## Net spin moments per atom of crystals of space group P3m1

We have now calculated the net spin moments per atom for 12 crystals of space group P3m1, using r2SCAN in VASP, and the results are collected in the table. For the geometry, we relied on structures relaxed earlier with PBE+U. The mean atomic mass is given by the formula of each crystal and is not an output of the calculations.

```
crystal      mean atomic mass (u)  net moment per atom (μB)
Ba6Mn5IrO18                    53                     0.651
LiLuCr3O8                      36                     0.462
LiYCr3O8                       29                     0.462
Zn5Ni3O8                       39                     0.375
Ba3MnOs2O9                     66                     0.349
Ba2TiCrO6                      47                     0.200
MgZn8CoO10                     38                     0.150
Zn7NiPb2O10                    55                     0.100
Sr6Cr5PtO18                    42                     0.027
MgMn4O5                        32                     0.002
MnHg4O5                        94                     0.000
MgCo4O5                        34                     0.000
```

Knowing the net spin moment per atom of a crystal in this table tells us little about its mean atomic mass. If we take only the 3 crystals that contain magnesium, their mean net spin moment per atom is 0.051 μB, while the rest of the table averages 0.292 μB.